Computed change in volume per atom, distance to the site's neighbours and maximum atomic spin moment for a set of point defects in crystals that contain indium

We calculate the change in volume per atom, distance to the site's neighbours and maximum atomic spin moment of 10 point defects in crystals that contain indium with PBEsol, using VASP 6.6.1, and collect the results in the table below.

| crystal | crystal structure | defect | change in volume (%) | mean distance to neighbours (Å) | max. spin moment of an atom (μB) |
|---|---|---|---|---|---|
| InCo3BiS2 | R-3m | Sn-doped, cell of 28 atoms | −0.98 | 2.688 | 0.2 |
| InFeCo2 | Heusler | Pt-doped, cell of 32 atoms | 1.80 | 2.638 | 2.8 |
| Sr2In2O5 | Ima2 | P-doped, cell of 36 atoms | 2.66 | 2.484 | 0.3 |
| In2S3 | Cc | 25% Mg | 1.03 | 2.453 | 0.3 |
| GaInO3 | R32 | 25% Zn | −2.43 | 2.117 | 0.1 |
| ScAl2InO6 | R3 | Ti-doped, cell of 40 atoms | −0.61 | 2.058 | 0.8 |
| InN | zinc blende | Fe-doped, cell of 32 atoms | −1.87 | 1.969 | 3.6 |
| AlGaIn2O6 | Cm | Zn-doped, cell of 30 atoms | 1.12 | 1.907 | 0.2 |
| AlInB4N6 | Cm | Si-doped, cell of 36 atoms | 2.69 | 1.760 | 0.1 |
| In2Si2O7 | C2/m | 7.14% N | 0.89 | 1.675 | 0.5 |

Knowing the maximum atomic spin moment of a crystal here tells you little about its change in volume per atom.